Mean nearest-neighbour distance and band gap across crystals that contain indium

Using GPAW 26.7.0 with revPBE, we calculated the mean nearest-neighbour distance and band gap of 9 crystals that contain indium. The table summarises these values.

| crystal | mean nearest-neighbour distance (Å) | band gap (eV) |
|---|---|---|
| InFeCo2 (Heusler) | 2.606 | 0.00 |
| InCuO2 (R-3m) | 1.966 | 0.22 |
| Mg3In (Cu3Au type) | 3.208 | 0.00 |
| InSb (CsCl type) | 3.309 | 0.00 |
| InAlN2 (P3m1) | 1.979 | 0.86 |
| In2HgS4 (spinel) | 2.633 | 0.37 |
| Al2InN3 (I-4m2) | 1.973 | 1.58 |
| In3SbAsP (Imm2) | 2.695 | 0.00 |
| ZnIn2S4 (spinel) | 2.493 | 1.10 |

There is a general tendency for the mean nearest-neighbour distance to be smaller in crystals whose band gap is larger. Not every pair follows this. Although ZnIn2S4 has a larger band gap than InCuO2 (1.10 eV against 0.22 eV), its mean nearest-neighbour distance is larger (2.493 Å against 1.966 Å). The mean nearest-neighbour distance ranges from 1.966 Å for InCuO2 up to 3.309 Å for InSb.